# Overview of ionisation energy and band gap for films with (110) faces

You'll find 8 films with (110) faces listed below together with their ionisation energy and band gap, each calculated with PBE+D3 using SIESTA 5.4.2. The crystal structures themselves come from an earlier relaxation with PBE.

```
crystal          crystal structure    film  ionisation energy (eV)  band gap (eV)
In2Si2O7(110)                 C2/m  10.5 Å                   7.107            2.0
GeSnO4(110)                 I4_1md   7.0 Å                   7.880            1.6
ZnGeP2(110)                  I-42d   5.8 Å                   5.368            0.3
SiO2(110)                   C222_1   4.4 Å                   8.345            5.6
SiGeO4(110)                 C222_1  10.1 Å                   8.280            3.8
Mg2As2O7(110)                 C2/m   5.2 Å                   7.288            3.1
GaP(110)               zinc blende   5.8 Å                   5.274            0.5
Na2LiGaAs2(110)               Cmce  13.9 Å                   3.886            0.7
```

In most cases a larger band gap goes with a higher ionisation energy, although there are exceptions. There are exceptions, such as Na2LiGaAs2(110) compared with ZnGeP2(110). The band gap is larger for Na2LiGaAs2(110), at 0.7 eV rather than 0.3 eV, and yet the ionisation energy is lower, at 3.886 eV rather than 5.368 eV.